Calculated values of the maximum shift of a host atom and outward shift of the neighbours are reported here for 18 point defects in crystals that contain hafnium. All calculations used PET-OMat-S as implemented in UPET 0.3.1.

```
crystal     crystal structure                                                               defect  max. shift of a host atom (Å)  mean outward shift of neighbours (Å)
ZrHf3O8                 P-4m2                           Hf vacancy (site 2 of 2), cell of 47 atoms                           0.20                                  0.19
Hf2TiVO8                 Cmm2                            O vacancy (site 2 of 4), cell of 23 atoms                           0.34                                  0.24
HfTa2Nb2C5                R3m                  C vacancy (next to 3 Nb and 3 Ta), cell of 29 atoms                           0.12                                  0.11
Zr2Hf2CN3                R-3m                                          C vacancy, cell of 31 atoms                           0.07                                  0.07
HfSn2Se2S4                  –                   Se vacancy (next to 3 Sn), sheet, cell of 26 atoms                           0.55                                  0.18
HfRe2                P6_3/mmc                    Hf-on-Re antisite (site 2 of 2), cell of 36 atoms                           0.07                                  0.04
HfOs                     R-3m  Hf vacancy, +2% biaxial strain in the (111) plane, cell of 31 atoms                           0.09                                  0.04
HfPdSi                   Pnma                                  Pd-on-Hf antisite, cell of 24 atoms                           0.06                                 -0.02
Zr6HfC2N5                  Cm                            N vacancy (site 5 of 5), cell of 27 atoms                           0.08                                  0.07
ZrHfSi2O8                 I-4                           Si vacancy (site 2 of 2), cell of 59 atoms                           0.21                                  0.19
Hf2NbVO8                 Cmm2                           Hf vacancy (site 2 of 2), cell of 23 atoms                           0.34                                  0.18
HfTi3Si8                 Amm2                           Ti vacancy (site 2 of 2), cell of 35 atoms                           0.15                                 -0.08
Zr3HfO8                  Amm2                           Zr vacancy (site 2 of 2), cell of 23 atoms                           0.23                                  0.17
HfTaNbC3                 I4mm                                         Nb vacancy, cell of 29 atoms                           0.11                                  0.05
Hf2Ta3NbN6              P-6m2                                  Nb-on-Hf antisite, cell of 48 atoms                           0.01                                  0.00
Sr2ZrHfO6              P4/mbm                                  Zr-on-Hf antisite, cell of 40 atoms                           0.02                                  0.01
Hf2Ti2NbN5               Imm2                                  Hf-on-Nb antisite, cell of 50 atoms                           0.08                                 -0.04
Hf2SnC               P6_3/mmc                                         Sn vacancy, cell of 31 atoms                           0.03                                  0.00
```

In terms of outward shift of the neighbours, the O vacancy in Hf2TiVO8 (0.24 Å) and the Ti vacancy in HfTi3Si8 (-0.08 Å) mark the two ends of the range. Crystals with a larger outward shift of the neighbours tend to have a larger maximum shift of a host atom as well.

The tendency does not hold for the C vacancy in Zr2Hf2CN3 compared with the Ti vacancy in HfTi3Si8. Although the outward shift of the neighbours of the C vacancy in Zr2Hf2CN3 is larger, 0.07 Å as opposed to -0.08 Å, its maximum shift of a host atom of 0.07 Å is smaller than the 0.15 Å of the Ti vacancy in HfTi3Si8. The 6 crystals that contain oxygen have a mean outward shift of the neighbours of 0.16 Å, compared with 0.04 Å for the rest.